# Formation energy and volume per atom of crystals of space group Pc

Below are 10 crystals of space group Pc. Their formation energy and volume per atom come from calculations with SevenNet-0+D3(BJ) in SevenNet. The mean atomic mass follows from the formula alone. It is not a result of the calculations.

```
crystal     formation energy (eV/atom)  mean atomic mass (u)  volume per atom (Å³)
MgCdHg2Te4                      −0.339                   131                 34.56
TaNbSb2                         −0.055                   129                 20.39
Ru2SnSeS2                       −0.551                    77                 17.36
Sc3InO6                         −3.127                    35                 11.63
ZrHfO4                          −3.537                    56                 11.30
HfTiO4                          −3.370                    48                 10.83
TaNbN2                          −1.109                    75                 10.79
HfGeO4                          −2.679                    53                 10.54
Ga3InO6                         −1.821                    42                 10.30
Al3InO6                         −2.671                    29                  9.24
```

The largest volume per atom belongs to MgCdHg2Te4, with 34.56 Å³. The smallest volume per atom belongs to Al3InO6, with 9.24 Å³. In most cases, a larger volume per atom goes with a higher mean atomic mass. There may be exceptions. An exception is Sc3InO6. Its volume per atom is larger than that of TaNbN2, at 11.63 Å³ against 10.79 Å³. Its mean atomic mass is lower, though, at 35 u against 75 u.